**Computed band gap, work function and surface energy of films with (100) faces that contain oxygen**

For 11 films with (100) faces that contain oxygen, the table gives the band gap, work function and surface energy. These values come from calculations with PBE, carried out in Quantum ESPRESSO.

```
crystal          crystal structure    film  band gap (eV)  work function (eV)  surface energy (J/m²)
NbO2(100)                     C2/m  12.4 Å            0.0               2.918                   1.20
Na2La2Sb2O(100)               Imm2   7.0 Å            0.0               3.150                   0.58
LaSbSe2O(100)               P4/nmm   6.1 Å            0.0               3.990                   0.65
Sr2RuMoO6(100)                I4/m   5.6 Å            0.0               4.187                   0.75
NbVO4(100)                    Imm2   6.0 Å            0.0               4.257                   0.41
La2CuO4(100)                I4/mmm   6.0 Å            0.0               4.296                   0.95
Ti2O3(100)                    Pnma  15.8 Å            0.0               4.659                   1.24
IrWO4(100)                    Cmmm   6.6 Å            0.0               5.687                   1.41
LiAuO(100)                  I4/mmm   9.2 Å            0.0               5.933                   1.59
WO2(100)                    rutile   5.0 Å            0.0               6.213                   1.69
RhIrO4(100)                   Cmmm   9.6 Å            0.0               6.285                   1.56
```

If we compare the work function with the surface energy, we find that the two rise together for the most part. NbVO4(100) does not fit this tendency: its work function is larger than that of NbO2(100) (4.257 eV against 2.918 eV), yet its surface energy is lower (0.41 J/m² against 1.20 J/m²).